Table of density of states near the Fermi level, formation energy and density for crystals that contain ruthenium

We calculate the density of states near the Fermi level, formation energy and density of 13 crystals that contain ruthenium with PBEsol, using Quantum ESPRESSO 7.5, and collect the results below.

| crystal | DOS within 0.2 eV of the Fermi level (states/eV per atom) | formation energy (eV/atom) | density (g/cm³) |
|---|---|---|---|
| RuWMo2 (Heusler) | 1.2 | 0.197 | 13.2 |
| AlRu3 (Immm) | 0.9 | -0.124 | 10.3 |
| IrRu (P-3m1) | 0.8 | -0.023 | 17.8 |
| TiAl2RuW (I4mm) | 0.7 | -0.320 | 8.8 |
| Hf2NiRu (P4/mmm) | 0.7 | -0.571 | 13.4 |
| Ta2RuN3 (P-6) | 0.6 | -0.550 | 12.6 |
| RuPbO3 (cubic perovskite) | 0.6 | -0.992 | 9.8 |
| YRu2Si2 (I4/mmm) | 0.5 | -0.933 | 7.1 |
| ZrRuSb (P31m) | 0.5 | -0.585 | 9.3 |
| ScTaFeRu (P4mm) | 0.4 | -0.406 | 10.7 |
| Ni3RuSi3Ge (R3) | 0.4 | -0.512 | 7.6 |
| Sr2NbRuO6 (I4/m) | 0.3 | -2.537 | 6.3 |
| TiRu (CsCl type) | 0.3 | -0.754 | 8.8 |

In general, where the density of states near the Fermi level is higher, the formation energy is higher too. The trend fails for RuPbO3 against ScTaFeRu: RuPbO3 leads in density of states near the Fermi level (0.6 states/eV per atom against 0.4 states/eV per atom), but its formation energy is lower (-0.992 eV/atom against -0.406 eV/atom). The tendency also fails for Hf2NiRu relative to Ni3RuSi3Ge. The density of states near the Fermi level of Hf2NiRu is higher, at 0.7 states/eV per atom against 0.4 states/eV per atom, but its formation energy is lower, at -0.571 eV/atom against -0.512 eV/atom. RuWMo2 has the highest formation energy in the table, at 0.197 eV/atom, and Sr2NbRuO6 the lowest, at -2.537 eV/atom.